## Calculated work function and mean nearest-neighbour distance for films with (110) faces

Here we give calculated work function and mean nearest-neighbour distance for 8 films with (110) faces. All values come from PBE runs in VASP.

```
crystal	crystal structure	film	work function (eV)	mean nearest-neighbour distance (Å)
MnNi2Si(110)	Heusler	4.0 Å	4.3	2.396
LaHg(110)	CsCl type	11.1 Å	3.0	3.307
Cu2Rh3Re5(110)	–	10 Å, Cu at the surface	4.6	2.596
Sn(110)	I4/mmm	10.3 Å	4.1	3.208
MnFeNi2(110)	P4/mmm	5.6 Å	4.4	2.470
NaPb2Bi3(110)	–	7 Å, Pb at the surface	3.9	3.445
CdAuSb(110)	half-Heusler	7.1 Å	4.5	2.804
MgHg2(110)	I4/mmm	11.1 Å	4.0	2.976
```

Of all entries, Cu2Rh3Re5(110) has the largest work function, at 4.6 eV, and LaHg(110) the smallest, at 3.0 eV. Across the table, mean nearest-neighbour distance and work function mostly move in opposite directions, a larger mean nearest-neighbour distance usually meaning a smaller work function. Cu2Rh3Re5(110) runs against this trend: its mean nearest-neighbour distance is larger than that of MnNi2Si(110) (2.596 Å against 2.396 Å), yet its work function, at 4.6 eV, is larger than the 4.3 eV of MnNi2Si(110).